The table summarizes PET-MAD-S 1.6 results from UPET for the volume per atom and density of 17 crystals that contain niobium. Only the mean atomic mass is not computed here. It is fixed by the formula of each crystal.

```
crystal,volume per atom (Å³),density (g/cm³),mean atomic mass (u)
LiNbO3 (Amm2),12.4,3.95,29.6
NbCrC2 (P-6m2),10.0,7.02,42.2
NbNiSi4 (F222),13.4,5.43,44.0
TiNb2N3 (C2/m),10.3,7.38,45.9
NbV8MoSi6 (I-42m),13.5,5.90,47.8
NbP2 (C2/m),16.1,5.32,51.6
TiTa2NbAl12 (Pmmm),15.6,5.48,51.7
Sc2TaNbN4 (P-6m2),10.8,8.10,52.5
Ba4Nb2O9 (P6_3/m),17.7,5.49,58.6
NbGe2B (R3m),15.4,6.72,62.2
NbW2MoSi8 (P2/m),13.6,7.96,65.1
TaNbP4 (Cm),16.0,6.86,66.3
ZrNbSiGe (Pmm2),17.5,6.74,71.2
Ta5NbV2C8 (P2/m),10.6,11.67,74.7
Nb3Ru (Fm-3m),16.8,9.39,94.9
NbMoTe3 (P2_1/m),24.6,7.73,114.3
TaNb5Sb6 (Cm),21.4,8.91,114.7
```

The mean atomic mass and the density tend to rise together, with a higher mean atomic mass generally accompanied by a higher density. Not every crystal follows this pattern. Compare TiTa2NbAl12 and NbCrC2, whose mean atomic mass values are 51.7 u and 42.2 u, respectively. Although the mean atomic mass of TiTa2NbAl12 is higher, its density (5.48 g/cm³) is lower than that of NbCrC2 (7.02 g/cm³). A volume per atom of 15.6 Å³ for TiTa2NbAl12, against 10.0 Å³ for NbCrC2, is why TiTa2NbAl12 ends up less dense even though its atoms are heavier. Density is mean atomic mass divided by volume per atom, and here the volume difference outweighs the mass difference. Among these crystals, Ta5NbV2C8 has the highest density at 11.67 g/cm³, while LiNbO3 has the lowest at 3.95 g/cm³.